# Computed values: formation energy and mean nearest-neighbour distance of crystals of space group P-6m2

The unnamed code was used with PBE to calculate the formation energy and mean nearest-neighbour distance of 12 crystals of space group P-6m2. The table gives the results.

```
crystal      formation energy (eV/atom)  mean nearest-neighbour distance (Å)
Na8Li3InPb4                      −0.136                               3.1670
Na8InAg3Pb4                      −0.089                               3.1406
Ca3NbAs2C                        −0.371                               2.6511
PtRu5                             0.007                               2.6417
Ni2Pd2SiGe                       −0.297                               2.4721
ZrCo6Si3Ge3                      −0.410                               2.3999
SrTiN2                           −0.369                               2.2851
Sc2Ni2Br3N3                      −0.316                               2.2171
HfTaNb2N4                        −1.208                               2.2140
TaNbN2                           −1.079                               2.2133
CaTiN2                           −0.869                               2.1885
TiNb3C2N2                        −0.941                               2.1872
```

The mean nearest-neighbour distance is largest for Na8Li3InPb4 and smallest for TiNb3C2N2. The values are 3.1670 Å and 2.1872 Å. Where the mean nearest-neighbour distance is larger, the formation energy is mostly higher too.

Na8Li3InPb4 is an exception. Its mean nearest-neighbour distance is larger than that of PtRu5, 3.1670 Å against 2.6417 Å. Yet its formation energy is lower, −0.136 eV/atom against 0.007 eV/atom. Compare Sc2Ni2Br3N3 and TiNb3C2N2. Their mean nearest-neighbour distance is close, at 2.2171 Å and 2.1872 Å. Their formation energy is far apart, at −0.316 eV/atom and −0.941 eV/atom.